Calculated change in volume per atom and maximum gap near the Fermi level of point defects in crystals that contain gallium

Listed here are 7 point defects in crystals that contain gallium with their change in volume per atom and maximum gap near the Fermi level, each obtained from a PBEsol calculation in VASP 6.6.1.

```
crystal,crystal structure,defect,change in volume (%),max. gap near the Fermi level (eV)
Al3GaP4,Pmn2_1,16.7% Sn,3.1,1.036
ScAl2GaN4,Pmm2,12.5% Cd,3.1,1.343
GaN,zinc blende,"Au-doped, cell of 32 atoms",1.9,0.755
GaAlP2,R3m,"As-doped, −2.4% biaxial strain in the (0001) plane, cell of 32 atoms",0.4,1.026
AlGa2P3,P3m1,"Ge-doped, cell of 24 atoms",0.3,0.901
Al2Ga2As3P,Pm,16.7% Si,-0.3,0.521
Al2GaIn4P7,R3m,25% Zn,-3.8,0.387
```

Looking across the table, maximum gap near the Fermi level and change in volume per atom tend to rise together, although the trend is not strict. Against this trend, As-doped GaAlP2 has a larger maximum gap near the Fermi level than Au-doped GaN (1.026 eV and 0.755 eV), but its change in volume per atom of 0.4 % is smaller than the 1.9 % of Au-doped GaN.